Using PBEsol in the unnamed code, we obtained the band gap and maximum zone-centre phonon frequency without LO shift of 13 crystals of space group R3. The table shows them. The column for mean atomic mass is derived from the formula rather than calculated.

```json
[
  {"crystal": "MgSc2HfO6", "band gap (eV)": 4.58, "mean atomic mass (u)": 38.9, "max. phonon at Γ, no LO shift (cm⁻¹)": 663},
  {"crystal": "Lu2MgHfO6", "band gap (eV)": 4.48, "mean atomic mass (u)": 64.9, "max. phonon at Γ, no LO shift (cm⁻¹)": 660},
  {"crystal": "LuAl2GaO6", "band gap (eV)": 4.15, "mean atomic mass (u)": 39.5, "max. phonon at Γ, no LO shift (cm⁻¹)": 694},
  {"crystal": "ScIn3O6", "band gap (eV)": 2.14, "mean atomic mass (u)": 48.5, "max. phonon at Γ, no LO shift (cm⁻¹)": 604},
  {"crystal": "Ga5InN6", "band gap (eV)": 1.34, "mean atomic mass (u)": 45.6, "max. phonon at Γ, no LO shift (cm⁻¹)": 675},
  {"crystal": "GaIn3O6", "band gap (eV)": 1.34, "mean atomic mass (u)": 51.0, "max. phonon at Γ, no LO shift (cm⁻¹)": 609},
  {"crystal": "Ga7As3P4", "band gap (eV)": 1.20, "mean atomic mass (u)": 59.8, "max. phonon at Γ, no LO shift (cm⁻¹)": 370},
  {"crystal": "InNi2PO6", "band gap (eV)": 0.95, "mean atomic mass (u)": 35.9, "max. phonon at Γ, no LO shift (cm⁻¹)": 721},
  {"crystal": "Ni3SO6", "band gap (eV)": 0.32, "mean atomic mass (u)": 30.4, "max. phonon at Γ, no LO shift (cm⁻¹)": 662},
  {"crystal": "Pd3TeO6", "band gap (eV)": 0.00, "mean atomic mass (u)": 54.3, "max. phonon at Γ, no LO shift (cm⁻¹)": 444},
  {"crystal": "Al3Co4Si", "band gap (eV)": 0.00, "mean atomic mass (u)": 43.1, "max. phonon at Γ, no LO shift (cm⁻¹)": 429},
  {"crystal": "Co3IrSi4", "band gap (eV)": 0.00, "mean atomic mass (u)": 60.2, "max. phonon at Γ, no LO shift (cm⁻¹)": 433},
  {"crystal": "Ru4Si3Pb", "band gap (eV)": 0.00, "mean atomic mass (u)": 87.0, "max. phonon at Γ, no LO shift (cm⁻¹)": 405}
]
```

The maximum zone-centre phonon frequency without LO shift largely runs against the mean atomic mass. Crystals with a higher mean atomic mass mostly show a lower maximum zone-centre phonon frequency without LO shift. Lu2MgHfO6 and Al3Co4Si go against this trend. The mean atomic mass of Lu2MgHfO6 is higher (64.9 u against 43.1 u). Yet its maximum zone-centre phonon frequency without LO shift is higher: 660 cm⁻¹ against 429 cm⁻¹. Likewise, LuAl2GaO6 has a higher mean atomic mass than Ni3SO6 (39.5 u vs. 30.4 u) but a higher maximum zone-centre phonon frequency without LO shift (694 cm⁻¹ vs. 662 cm⁻¹). The mean maximum zone-centre phonon frequency without LO shift is 422 cm⁻¹ among the 3 crystals that contain silicon and 610 cm⁻¹ among the remaining ones.